## Table of band gap and effective electron mass for crystals of space group F-43m that contain oxygen

In SIESTA, we ran PBE calculations on 8 crystals of space group F-43m that contain oxygen. The table holds the resulting band gap and effective electron mass. For the structure relaxation, PBEsol was used, which is not the method behind the values shown here. The column with the mean atomic mass was not calculated in the simulations but taken from the formula of each crystal.

<table>
<tr><th>crystal</th><th>band gap (eV)</th><th>mean atomic mass (u)</th><th>electron mass (mₑ)</th></tr>
<tr><td>MgZnIn4O8</td><td>1.708</td><td>48.4</td><td>0.21</td></tr>
<tr><td>ZnGa4CdO8</td><td>2.086</td><td>41.8</td><td>0.22</td></tr>
<tr><td>BaSrZrPbO6</td><td>2.339</td><td>61.9</td><td>0.36</td></tr>
<tr><td>BaSrZrTiO6</td><td>2.388</td><td>46.0</td><td>0.58</td></tr>
<tr><td>MgZnGa4O8</td><td>2.943</td><td>35.5</td><td>0.26</td></tr>
<tr><td>MgAl4CdO8</td><td>3.662</td><td>26.6</td><td>0.34</td></tr>
<tr><td>MgSc4ZnO8</td><td>3.694</td><td>28.4</td><td>0.58</td></tr>
<tr><td>MgZnAl4O8</td><td>4.601</td><td>23.3</td><td>0.36</td></tr>
</table>

On the whole, the band gap falls as the mean atomic mass rises: where the mean atomic mass is higher, the band gap is mostly smaller. Not every pair fits. Take BaSrZrPbO6 (mean atomic mass 61.9 u, band gap 2.339 eV) and MgZnIn4O8 (mean atomic mass 48.4 u, band gap 1.708 eV): BaSrZrPbO6 has the higher mean atomic mass, yet its band gap is larger. Look at the series MgZnAl4O8 4.601 eV, MgZnGa4O8 2.943 eV, MgZnIn4O8 1.708 eV. One element goes down its group from left to right, and the band gap decreases every time.